Calculated maximum gap near the Fermi level and substitution energy of point defects in crystals that contain magnesium

For 9 point defects in crystals that contain magnesium, the table gives the maximum gap near the Fermi level and substitution energy, all calculated in Quantum ESPRESSO 7.5 at the PBE level.

```
crystal     crystal structure                                                              defect  max. gap near the Fermi level (eV)  substitution energy (eV)
Mg2PCl                    R3m                                           S-doped, cell of 28 atoms                               0.559                     0.160
MgZnO2                 Pmn2_1                                          Ni-doped, cell of 32 atoms                               0.588                     2.345
MgZn3O4                  Amm2                                          Fe-doped, cell of 32 atoms                               0.784                     1.207
MgC2                   I4/mmm                                           P-doped, cell of 24 atoms                               0.998                     1.396
MgAlGaO4                  R3m                                          Ge-doped, cell of 28 atoms                               1.441                     4.168
Mg2SiSnN4                 I-4                                          Sb-doped, cell of 32 atoms                               1.771                     1.896
MgZnSiGeO6                 R3                                          Sb-doped, cell of 40 atoms                               2.127                     7.464
MgO                    I4/mmm  P-doped, −1.2% biaxial strain in the (001) plane, cell of 32 atoms                               3.147                     9.806
MgSiO3                    R32                                          Sn-doped, cell of 40 atoms                               3.903                     3.375
```

There is a general tendency here: the substitution energy is mostly higher where the maximum gap near the Fermi level is larger. Not every pair fits. The maximum gap near the Fermi level of P-doped MgC2 is larger than that of Ni-doped MgZnO2 (0.998 eV against 0.588 eV), and still the substitution energy of P-doped MgC2 is lower (1.396 eV against 2.345 eV). A further case is Sn-doped MgSiO3 compared with Sb-doped MgZnSiGeO6. With 3.903 eV against 2.127 eV, the maximum gap near the Fermi level of Sn-doped MgSiO3 is larger, yet its substitution energy is lower: 3.375 eV for Sn-doped MgSiO3 and 7.464 eV for Sb-doped MgZnSiGeO6. Among these, Sn-doped MgSiO3 has the largest maximum gap near the Fermi level (3.903 eV) and S-doped Mg2PCl has the smallest maximum gap near the Fermi level (0.559 eV). The defect energies are for neutral defects, with atoms taken from or given to the pure elements.